# Bulk modulus and band gap across crystals that contain oxygen

Unnamed-code calculations at the revPBE level gave the bulk modulus and band gap of the 8 crystals that contain oxygen listed here.

| crystal | structure | bulk modulus (GPa) | band gap (eV) |
|---|---|---|---|
| Ga2O3 | corundum | 188 | 2.3 |
| LaAlO3 | cubic perovskite | 182 | 3.5 |
| MgAl2O4 | spinel | 173 | 5.1 |
| CdAl2O4 | spinel | 165 | 2.7 |
| BaZrO3 | cubic perovskite | 141 | 3.2 |
| Li2O | antifluorite | 73 | 5.0 |
| K2O | antifluorite | 23 | 1.7 |
| SiO2 | P4_12_12 | 18 | 5.6 |

Knowing the bulk modulus of a crystal in this table says little about its band gap. The band gap ranges from 1.7 eV for K2O to 5.6 eV for SiO2.

Measured band gaps are usually larger than those from revPBE.